## A comparison of maximum atomic spin moments in crystals of space group C2/m that contain oxygen

For this report, 8 crystals of space group C2/m that contain oxygen were studied. Their maximum atomic spin moments, as calculated with HSEsol in VASP, are shown in the table. For the relaxation of the crystal structures, r2SCAN was used, a different method from the one behind these values. It should be said that the mean atomic mass is taken from the formula and not from the calculations.

| crystal | max. spin moment of an atom (μB) | mean atomic mass (u) |
|---|---|---|
| Cu2As2O7 | 0.771 | 35.36 |
| Na2MnO3 | 3.039 | 24.82 |
| V3MoO8 | 1.692 | 31.40 |
| Na2IrO3 | 0.598 | 47.70 |
| MnH4Br2O2 | 4.578 | 27.86 |
| MgFeO2 | 3.674 | 28.04 |
| MgMnO2 | 4.525 | 27.81 |
| MnH4Cl2O2 | 4.585 | 17.99 |

When the crystals are compared, those with a larger maximum atomic spin moment usually show a lower mean atomic mass, though there may be exceptions. MnH4Br2O2 departs from this tendency: its maximum atomic spin moment is larger than that of Na2MnO3 (4.578 μB against 3.039 μB), yet its mean atomic mass is higher (27.86 u against 24.82 u). MnH4Cl2O2 has the largest maximum atomic spin moment in the table (4.585 μB), while the smallest maximum atomic spin moment belongs to Na2IrO3 (0.598 μB).